This table gives calculated band gap and electron affinity for 9 films that contain gallium. The calculations used PBE and were run in Quantum ESPRESSO.

| crystal | crystal structure | film | band gap (eV) | electron affinity (eV) |
|---|---|---|---|---|
| AlGa2As2P(100) | Imm2 | 6.0 Å | 0.4 | 4.84 |
| Al4GaN5(10-10) | – | 14 Å, Ga at the surface | 2.5 | 3.42 |
| Ga5AsP4(010) | Cm | 5.9 Å | 0.5 | 4.85 |
| Al3Ga3Sb3As2P(10-10) | P31m | 12.5 Å | 0.6 | 4.06 |
| Ga3SbAs2(11-20) | P3m1 | 4.2 Å | 1.3 | 3.82 |
| GaIn4As3P2(100) | Imm2 | 8.5 Å | 0.9 | 4.09 |
| AlGa4P5(100) | I-4 | 17.4 Å | 1.2 | 3.45 |
| LiGaO2(110) | P4/mmm | 4.2 Å | 1.2 | 4.59 |
| Al2GaAs3(100) | – | 8 Å, As at the surface | 1.1 | 4.09 |

On the whole, the band gap drops as the electron affinity rises, though not in every case. Compare LiGaO2(110) and Al3Ga3Sb3As2P(10-10). The electron affinity is 4.59 eV for LiGaO2(110) and 4.06 eV for Al3Ga3Sb3As2P(10-10), so LiGaO2(110) has the larger electron affinity. Still, its band gap of 1.2 eV is larger than the 0.6 eV of Al3Ga3Sb3As2P(10-10). The 6 crystals that contain arsenic have a mean electron affinity of 4.29 eV, the rest one of 3.82 eV. Al4GaN5(10-10) and AlGa4P5(100) have nearly the same electron affinity (3.42 eV and 3.45 eV) but clearly different band gap (2.5 eV and 1.2 eV).